For 7 crystals of two elements, the longitudinal speed of sound, density and elastic constant C12 were computed with MACE-MPA-0 in MACE. The table shows them.

\begin{tabular}{lrrr}
\hline
crystal & longitudinal speed of sound (km/s) & density (g/cm³) & C12 (GPa) \\
\hline
TaNb (CsCl type) & 4.02 & 12.4 & 145.74 \\
LaGe3 (Cu3Au type) & 4.19 & 6.7 & 56.44 \\
CdS (wurtzite) & 3.94 & 4.6 & 44.98 \\
Ta3Te4 (P6\_3/m) & 3.27 & 9.7 & 30.85 \\
CdTe (rock salt) & 3.18 & 6.9 & 28.77 \\
GePb (zinc blende) & 2.48 & 7.2 & 25.04 \\
LiPb (CsCl type) & 2.53 & 7.8 & 24.24 \\
\hline
\end{tabular}

The elastic constant C12 is highest for TaNb (145.74 GPa) and lowest for LiPb (24.24 GPa). In most cases, the crystal with the higher longitudinal speed of sound also has the higher elastic constant C12. An exception is LaGe3: its longitudinal speed of sound is higher than that of TaNb (4.19 km/s against 4.02 km/s), yet its elastic constant C12 is lower (56.44 GPa against 145.74 GPa).